## Computed effective hole mass and minimum direct gap for crystals of four elements

In the following table, 8 crystals of four elements are compared by their effective hole mass and minimum direct gap, as calculated with PBE in FLEUR. For the relaxation of the structures, which was done first, LDA was used. Unlike the other columns, the mean atomic mass is derived from the formula rather than from the calculations.

```
crystal	hole mass (mₑ)	minimum direct gap (eV)	mean atomic mass (u)
Cs2TlBiF6 (Fm-3m)	0.3	2.496	79.3
Cs2InBiF6 (Fm-3m)	0.3	1.543	70.4
Hf2AgIrSn2 (R3m)	0.4	1.260	149.1
MgZnGe2O6 (R3)	2.1	3.398	33.1
Cs2AgBiF6 (Fm-3m)	0.8	3.445	69.7
Cs2RbBiF6 (Fm-3m)	1.3	4.961	67.4
Rb2LiBiCl6 (P4/mmm)	0.2	1.479	60.0
ZnCdHgTe3 (Imm2)	0.1	0.401	126.9
```

The largest effective hole mass belongs to MgZnGe2O6 (2.1 mₑ), the smallest to ZnCdHgTe3 (0.1 mₑ). As a rule, though with some exceptions, the minimum direct gap is larger for crystals whose effective hole mass is larger. Compared with Cs2TlBiF6, Hf2AgIrSn2 has a larger effective hole mass (0.4 mₑ versus 0.3 mₑ) but a smaller minimum direct gap (1.260 eV versus 2.496 eV), contrary to the general pattern.